Each row of the table is one of 11 crystals of three elements, and the columns give the density of states near the Fermi level, mean nearest-neighbour distance and density. All values come from calculations with WC, run in SIESTA 5.4.2.

```
crystal    structure  DOS within 0.2 eV of the Fermi level (states/eV per atom)  mean nearest-neighbour distance (Å)  density (g/cm³)
Hf2NiCu         Amm2                                                      0.962                               2.6075            12.45
Pd5RuGe3        Amm2                                                      0.538                               2.5047            10.50
NiRuGe2       P4/mmm                                                      0.541                               2.5659             9.56
Ni3Cu3Sn2        R3m                                                      0.462                               2.5599             9.40
ZrNiSn         P-62m                                                      0.596                               2.6370             8.43
Mn3Zn4Ag        Cmmm                                                      0.641                               2.6120             8.22
CoNi3B4           Pm                                                      0.535                               1.9513             7.33
TiVGe2          Pmm2                                                      0.638                               2.6433             6.75
CaZn2Cu3        Cmmm                                                      0.433                               2.5774             6.51
WMoO5           I4mm                                                      0.389                               1.8661             4.86
CaBe2Ge2      P4/nmm                                                      0.162                               2.4685             4.33
```

Crystals with a higher density of states near the Fermi level mostly have a larger mean nearest-neighbour distance as well, though not in every case. Compare Pd5RuGe3 with CaZn2Cu3. Although Pd5RuGe3 has the higher density of states near the Fermi level (0.538 states/eV per atom, against 0.433 states/eV per atom for CaZn2Cu3), its mean nearest-neighbour distance of 2.5047 Å is smaller than the 2.5774 Å of CaZn2Cu3.